This page collects calculated maximum shift of a host atom and defect formation energy for 10 point defects in crystals that contain tellurium. The calculations used SevenNet-l3i5+D3(BJ) as implemented in SevenNet.

```
crystal       crystal structure                                             defect  max. shift of a host atom (Å)  defect formation energy (eV)
Bi3Sb3Te4Se2               P3m1                  Sb interstitial, cell of 37 atoms                           2.71                           1.1
TeSe                     P3_221                  Cu interstitial, cell of 25 atoms                           1.20                           0.1
Te                       P3_121                   H interstitial, cell of 28 atoms                           0.41                           0.6
GaIn3TeSe3                 P3m1         Se vacancy (site 1 of 3), cell of 31 atoms                           0.27                           1.9
Cs2TeCl6                  Fm-3m                       Cl vacancy, cell of 35 atoms                           0.24                           1.6
SbAsTe2S                      –                 S vacancy, sheet, cell of 34 atoms                           0.16                           0.7
BiSbTe2                    P3m1         Sb vacancy (site 3 of 3), cell of 35 atoms                           0.15                           1.3
WMoTeS3                    P3m1                        W vacancy, cell of 23 atoms                           0.12                           2.2
LiSbTe2                   P-3m1                Sb-on-Te antisite, cell of 36 atoms                           0.10                           0.8
GaIn3Te2Se2                P3m1  Te-on-Se antisite (site 2 of 2), cell of 32 atoms                           0.07                           0.4
```

Knowing the defect formation energy of a crystal in this table says little about its maximum shift of a host atom. Of all entries, the W vacancy in WMoTeS3 reaches the highest defect formation energy with 2.2 eV, while the Cu interstitial in TeSe stays at 0.1 eV, the lowest value listed.